Listed below are 11 films with (10-11) faces with their density of states near the Fermi level and surface energy, all calculated in VASP with PBEsol.

```
crystal	crystal structure	film	DOS within 0.2 eV of the Fermi level (states/eV per atom)	surface energy (J/m²)
Ni(10-11)	hcp	9.4 Å	1.99	2.4
Ni4Pd(10-11)	R-3m	8.8 Å	1.62	2.2
Co6Ir(10-11)	R-3	8.3 Å	1.34	2.9
Pt4Os(10-11)	R-3m	9.5 Å	1.29	2.4
LaAu2(10-11)	P6/mmm	13.5 Å	0.83	0.8
Ba2P(10-11)	R-3m	3.9 Å	0.77	0.4
GeSb2Te4(10-11)	R-3m	7.6 Å	0.49	0.3
PtTe(10-11)	R-3m	6.8 Å	0.45	0.7
AlCu4(10-11)	R-3m	9.0 Å	0.35	1.4
Ag(10-11)	R-3m	4.9 Å	0.30	1.0
Bi(10-11)	R-3m	7.4 Å	0.15	0.3
```

As a rule, the density of states near the Fermi level is higher where the surface energy is higher, with some exceptions. One exception is AlCu4(10-11). It has a higher surface energy than Ba2P(10-11), 1.4 J/m² against 0.4 J/m², but a lower density of states near the Fermi level, 0.35 states/eV per atom against 0.77 states/eV per atom. Ni(10-11) has the highest density of states near the Fermi level in the table (1.99 states/eV per atom). The lowest belongs to Bi(10-11) (0.15 states/eV per atom).